## Calculated work function and density of states near the Fermi level of films with (100) faces

The table lists work function and density of states near the Fermi level for 14 films with (100) faces, calculated with PBEsol in the unnamed plane-wave code.

| crystal | crystal structure | film | work function (eV) | DOS within 0.2 eV of the Fermi level (states/eV per atom) |
|---|---|---|---|---|
| FeNi3(100) | I4/mmm | 7.0 Å | 4.84 | 1.1 |
| Ga2Pd4BiSb(100) | – | 7 Å, Bi at the surface | 4.38 | 0.4 |
| Ta5Nb2W5Mo3(100) | – | 8 Å, Nb at the surface | 4.07 | 1.1 |
| SrYCoO4(100) | I4mm | 9.2 Å | 3.40 | 0.4 |
| Ta8W(100) | I4/mmm | 4.9 Å | 3.82 | 0.7 |
| TaNb4Ru5(100) | C2/m | 13.2 Å | 4.04 | 0.7 |
| MgHf2In4(100) | – | 10 Å, Mg at the surface | 3.70 | 0.8 |
| InSb(100) | I-4m2 | 5.8 Å | 4.44 | 0.4 |
| YCu2Si2(100) | I4/mmm | 3.9 Å | 4.11 | 0.4 |
| HfTiSi2(100) | Pmn2_1 | 9.2 Å | 3.78 | 0.5 |
| ThSb2(100) | – | 9 Å, Sb at the surface | 4.84 | 0.7 |
| PtRu3(100) | Imm2 | 5.4 Å | 4.84 | 1.5 |
| ZrHfSi2(100) | P2_1/c | 12.2 Å | 4.37 | 0.5 |
| TiTa2Si2(100) | P4/mbm | 9.9 Å | 4.37 | 0.8 |

The mean work function is 4.55 eV among the 3 crystals that contain antimony and 4.12 eV among the rest. Density of states near the Fermi level and work function show no consistent connection in these data.